### Point defects in crystals that contain zinc: defect formation energy and maximum gap near the Fermi level

The table below lists the defect formation energy and maximum gap near the Fermi level of 8 point defects in crystals that contain zinc, all calculated with PBE in VASP.

```
crystal    crystal structure                                                                        defect  defect formation energy (eV)  max. gap near the Fermi level (eV)
ZnAl2O4               spinel                                                   O vacancy, cell of 27 atoms                         5.636                                2.40
MgZn2O3                 P3m1  Zn interstitial, +0.75% biaxial strain in the (0001) plane, cell of 25 atoms                         3.843                                0.82
ZnTe             zinc blende                                             Zn interstitial, cell of 33 atoms                         2.925                                0.35
Zn4Te2SeS                 Cm                                            Te-on-S antisite, cell of 32 atoms                         0.627                                1.06
Zn2CdO3                 P3m1                                     O vacancy (site 4 of 6), cell of 35 atoms                         3.220                                0.60
ZnO                     Immm            O vacancy, −1% biaxial strain in the (110) plane, cell of 31 atoms                         3.870                                1.26
Mg6ZnCdO8             P4/mmm                             Cd-on-Mg antisite (site 1 of 3), cell of 32 atoms                         3.817                                1.14
BaZnBO3F                 P-6                                                   O vacancy, cell of 27 atoms                         5.229                                2.90
```

- If we order the crystals by defect formation energy, the maximum gap near the Fermi level mostly increases along the list as well.
- A case that runs against it is the O vacancy in Zn2CdO3, whose defect formation energy of 3.220 eV exceeds the 0.627 eV of the Te-on-S antisite in Zn4Te2SeS, while its maximum gap near the Fermi level of 0.60 eV is smaller than the value for the Te-on-S antisite in Zn4Te2SeS, 1.06 eV.
- Of the crystals in the table, the O vacancy in BaZnBO3F has the largest maximum gap near the Fermi level, 2.90 eV, and the Zn interstitial in ZnTe the smallest, 0.35 eV.

The defect energies assume that atoms are exchanged with the pure elements, and the defects carry no charge.